# Calculated outward shift of the neighbours, maximum shift of a host atom and maximum gap near the Fermi level of point defects in crystals that contain cadmium

The table lists the outward shift of the neighbours, maximum shift of a host atom and maximum gap near the Fermi level of 9 point defects in crystals that contain cadmium, as calculated at the r2SCAN level with VASP 6.6.1.

| crystal | crystal structure | defect | mean outward shift of neighbours (Å) | max. shift of a host atom (Å) | max. gap near the Fermi level (eV) |
|---|---|---|---|---|---|
| Cd2SeS | P3m1 | Se-on-S antisite (site 2 of 2), cell of 32 atoms | 0.1 | 0.1 | 1.2 |
| MgCdTe2 | P-4m2 | Cd-on-Mg antisite, cell of 32 atoms | 0.0 | 0.0 | 1.9 |
| ZnCd3S4 | Cm | S vacancy (site 1 of 4), cell of 31 atoms | -0.1 | 0.7 | 1.6 |
| Cd4TeSeS2 | Amm2 | Cd-on-Te antisite, cell of 32 atoms | -0.1 | 0.8 | 0.4 |
| Cd4SeS3 | P3m1 | Cd vacancy (site 3 of 4), cell of 31 atoms | -0.1 | 0.3 | 1.5 |
| CdTe | zinc blende | Te vacancy, cell of 31 atoms | -0.1 | 0.9 | 1.5 |
| Cd2TeSe | P-4m2 | Se-on-Te antisite, cell of 32 atoms | -0.1 | 0.1 | 0.9 |
| Cd5Te4S | R3m | Cd vacancy (site 4 of 5), cell of 29 atoms | -0.3 | 0.3 | 0.6 |
| Mg4CdSe5 | R3m | Se vacancy (site 1 of 5), cell of 29 atoms | -0.3 | 0.9 | 2.1 |

No systematic dependence of the maximum gap near the Fermi level on the maximum shift of a host atom can be discerned from these data. A mean maximum gap near the Fermi level of 1.1 eV is obtained for the 5 crystals that contain sulfur, compared with 1.6 eV for the rest.